### Computed band gap, layer spacing and energy above the bulk for sheets that contain tin

The following table summarizes the band gap, layer spacing and energy above the bulk calculated for 6 sheets that contain tin, where every calculation used vdW-DF-C09 in SIESTA 5.4.2.

| crystal | band gap (eV) | layer spacing (Å) | energy above the bulk (J/m²) |
|---|---|---|---|
| Sn3Se2S4 | 0.8 | 5.848 | 0.35 |
| Na2SnH6O6 | 3.6 | 4.359 | 0.63 |
| MoSnO5 | 2.1 | 6.839 | 0.71 |
| SnO | 1.0 | 4.778 | 0.62 |
| MgSn3O4 | 1.7 | 4.565 | 0.55 |
| SnSeS | 0.7 | 5.849 | 0.41 |

In general, a higher energy above the bulk goes along with a larger band gap in this set. This trend does not hold for every pair, however. Of MoSnO5 and Na2SnH6O6, MoSnO5 has the higher energy above the bulk (0.71 J/m² against 0.63 J/m²), yet its band gap (2.1 eV) is smaller than that of Na2SnH6O6 (3.6 eV). With energies above the bulk of 0.63 J/m² and 0.62 J/m², Na2SnH6O6 and SnO are nearly alike in this respect, whereas their band gaps, 3.6 eV and 1.0 eV, are clearly not. Among the crystals in the table, MoSnO5 has the highest energy above the bulk (0.71 J/m²), whereas Sn3Se2S4 has the lowest (0.35 J/m²).